The table below lists the band gap and effective electron mass of 8 crystals that contain sulfur, as I calculated them with GLLB-SC in GPAW 26.7.0. For the structures I relied on a prior relaxation with HSE06+D3. The mean atomic mass in the table is not a calculated result. It follows from the formula.

```
crystal  structure  band gap (eV)  electron mass (mₑ)  mean atomic mass (u)
SO2           Aea2           4.79                 3.1                  21.4
CS2         rutile           4.78                 1.8                  25.4
CS2       P4_2/mnm           4.78                 1.8                  25.4
TiS3        P2_1/m           0.69                 0.8                  36.0
MoS2      P6_3/mmc           1.52                 0.6                  53.4
HfS3        P2_1/m           2.03                 0.6                  68.7
SnS2     CdI2 type           2.88                 0.5                  60.9
PtS2     CdI2 type           1.05                 0.3                  86.4
```

As a rule, the band gap falls as the mean atomic mass rises in this table, though not in every case. One deviation concerns HfS3 and TiS3: with 68.7 u against 36.0 u, HfS3 has the higher mean atomic mass, yet its band gap, 2.03 eV, is larger than the 0.69 eV of TiS3. No crystal here has a band gap above that of SO2 (4.79 eV) or below that of TiS3 (0.69 eV).